For 10 crystals of space group Pnma that contain oxygen, band gap on the k-point mesh, volume per atom and formation energy were calculated with PBE+U using VASP 6.6.1. The results are listed below. Zero stands for any gap under 0.1 eV. The mean atomic mass column is derived from the formula and was not calculated.

```
crystal	gap on the k-point mesh (eV)	volume per atom (Å³)	mean atomic mass (u)	formation energy (eV/atom)
CsCrSiO4	1.46	18.63	39.6	-2.56
NaVPbO4	2.44	16.08	49.3	-2.15
Tl2NiO4	0.00	15.31	75.9	-0.86
BaYCrO4	2.06	13.82	48.9	-3.11
Mn2TlO4	0.34	13.64	54.0	-1.69
ZnCrGeO4	0.00	12.15	36.3	-1.93
LiMnCO4	1.34	11.92	19.7	-2.08
NdNiO3	0.00	11.55	50.2	-2.44
TbNiO3	0.00	11.04	53.1	-2.51
ErNiO3	0.00	10.77	54.8	-2.53
```

- Volume per atom generally follows band gap on the k-point mesh: crystals whose band gap on the k-point mesh is larger mostly have a larger volume per atom.
- LiMnCO4 and Tl2NiO4 do not fit this pattern. Band gap on the k-point mesh is larger for LiMnCO4 (1.34 eV against 0.00 eV), while its volume per atom is smaller (11.92 Å³ against 15.31 Å³).
- The 4 entries that contain nickel have an average band gap on the k-point mesh of 0.00 eV, compared with 1.27 eV for all other entries.